Below are 20 crystals that contain oxygen. For each, the table gives degree of spin polarisation near the Fermi level, density of states near the Fermi level and net spin moment per atom, calculated with PBEsol in the unnamed code.

| crystal | structure | degree of spin polarisation (%) | DOS within 0.2 eV of the Fermi level (states/eV per atom) | net moment per atom (μB) |
|---|---|---|---|---|
| HfRuPb2O6 | P4/mmm | 2.52 | 0.389 | 0.12 |
| LaCrPO | P4/nmm | 10.72 | 0.374 | 0.52 |
| Sr2RuSnO6 | P4/mmm | 14.29 | 0.384 | 0.06 |
| Ba2AlOsO6 | Fm-3m | 17.17 | 0.294 | 0.26 |
| YFeAsO | P4/nmm | 27.24 | 0.537 | 0.04 |
| LaCrBiO | P4/nmm | 30.22 | 0.529 | 0.68 |
| Ba2FePbO6 | Fm-3m | 31.86 | 0.124 | 0.34 |
| MoO2 | P4_2/mnm | 36.64 | 0.546 | 0.62 |
| La2NiSiO6 | P4/mmm | 59.76 | 0.163 | 0.05 |
| Y2MnCoO6 | P-6m2 | 71.06 | 0.444 | 0.56 |
| La2ScFeO6 | P4/mmm | 78.01 | 0.391 | 0.23 |
| VO2 | P4_2/mnm | 82.19 | 0.502 | 0.33 |
| MgCd2CoO4 | P3m1 | 85.82 | 0.252 | 0.39 |
| Sr2CrO4 | I4/mmm | 89.82 | 0.371 | 0.28 |
| LaY2TiO6 | P3m1 | 99.47 | 0.210 | 0.10 |
| TiAlO3 | R3c | 99.56 | 0.496 | 0.20 |
| BaMnO3 | cubic perovskite | 99.61 | 0.318 | 0.60 |
| Sr2TiFeO6 | Fm-3m | 99.63 | 0.312 | 0.20 |
| Li2FeO2 | Immm | 99.80 | 0.399 | 0.40 |
| PrO2 | fluorite | 100.00 | 2.606 | 0.33 |

Compare net spin moment per atom with density of states near the Fermi level. No clear pattern emerges in this table.